Calculated values (PET-OMAD-S, UPET) of the substitution energy and distance to the site's neighbours are listed for 11 zinc-doped crystals that contain nickel.

| crystal | crystal structure | defect | substitution energy (eV) | mean distance to neighbours (Å) |
|---|---|---|---|---|
| NiSi2 | Immm | Zn-doped, +2% biaxial strain in the (110) plane, cell of 24 atoms | −0.3 | 2.420 |
| Al3Ni | Pmmm | Zn-doped, cell of 32 atoms | −0.1 | 2.706 |
| Ti2Al2NiCu2Ir | P-4m2 | Zn-doped, cell of 32 atoms | 0.1 | 2.594 |
| CoNi3Si8 | Pm-3m | Zn-doped, cell of 24 atoms | 0.2 | 2.391 |
| Al2Ni | CdI2 type | Zn-doped, cell of 27 atoms | 0.3 | 2.532 |
| CoNiSi4 | R-3m | Zn-doped, cell of 24 atoms | 0.6 | 2.384 |
| AlNi | CsCl type | Zn-doped, cell of 32 atoms | 0.7 | 2.499 |
| Co3NiSi8 | Pm-3m | Zn-doped, cell of 24 atoms | 1.1 | 2.377 |
| NiPdSi | P-62m | Zn-doped, cell of 27 atoms | 1.7 | 2.421 |
| NiPtIr2Si4 | Pm | Zn-doped, cell of 32 atoms | 1.8 | 2.581 |
| NiIr2RuSi8 | Cmmm | Zn-doped, cell of 24 atoms | 2.7 | 2.495 |

There is no clear relation between the distance to the site's neighbours and the substitution energy of these crystals. Distance to the site's neighbours: maximum 2.706 Å (Zn-doped Al3Ni), minimum 2.377 Å (Zn-doped Co3NiSi8). Similar distance to the site's neighbours, different substitution energy: Zn-doped AlNi has 2.499 Å and 0.7 eV, Zn-doped NiIr2RuSi8 has 2.495 Å and 2.7 eV. The 3 crystals that contain cobalt have a mean distance to the site's neighbours of 2.384 Å, the others one of 2.531 Å.